The following table gives the defect formation energy and maximum shift of a host atom of 17 point defects in crystals that contain indium. Every value in it was calculated with PET-MAD-S 1.6 in UPET 0.3.1.

| crystal | crystal structure | defect | defect formation energy (eV) | max. shift of a host atom (Å) |
|---|---|---|---|---|
| Sc4InN5 | R-3m | N vacancy (site 1 of 3), cell of 29 atoms | 4.4 | 0.10 |
| GaInSbAs | R3m | Sb interstitial, cell of 29 atoms | 2.3 | 2.02 |
| In7Pt3 | Im-3m | Pt interstitial, cell of 41 atoms | 2.1 | 0.09 |
| Ga2InSb2P | P3m1 | Ga-on-Sb antisite (next to 3 Ga and 1 In), cell of 24 atoms | 1.1 | 0.20 |
| ScInN2 | I4_1/amd | N vacancy, cell of 31 atoms | 2.1 | 0.14 |
| AlGa3InSb5 | Imm2 | Sb vacancy (site 3 of 5), cell of 29 atoms | 3.3 | 0.90 |
| VInC2 | R3m | F interstitial, cell of 29 atoms | -1.1 | 0.29 |
| Al3InPN3 | Cm | N vacancy (site 2 of 3), cell of 23 atoms | 3.0 | 1.18 |
| AlGaIn2N4 | I-4 | In-on-Ga antisite, cell of 32 atoms | 1.4 | 0.16 |
| Al3GaIn2N6 | Cm | F interstitial, cell of 37 atoms | -0.5 | 0.13 |
| AlGa2InSb4 | R3m | Al-on-Ga antisite (site 1 of 2), cell of 32 atoms | 0.0 | 0.01 |
| In4SbAs2P | Amm2 | Sb-on-In antisite (next to 2 As and 2 Sb), cell of 32 atoms | 1.4 | 0.10 |
| AlIn3Sb4 | P3m1 | Al interstitial, cell of 33 atoms | 1.1 | 2.86 |
| In2TeSe | R-3m | Se-on-In antisite, cell of 28 atoms | 1.2 | 0.17 |
| InAs | wurtzite | As-on-In antisite, −3% biaxial strain in the (0001) plane, cell of 36 atoms | 2.5 | 0.08 |
| Ga2In2AsN3 | R3m | N vacancy (next to 1 Ga), cell of 31 atoms | 1.7 | 0.23 |
| In3AsN2 | P6_3mc | As vacancy, cell of 35 atoms | -0.3 | 0.41 |

At one end of the range in maximum shift of a host atom stands the Al interstitial in AlIn3Sb4 with 2.86 Å, at the other the Al-on-Ga antisite in AlGa2InSb4 with 0.01 Å. A plot of defect formation energy against maximum shift of a host atom for these crystals would show no clear trend. The defects are neutral, and their energies are for atoms exchanged with the pure elements.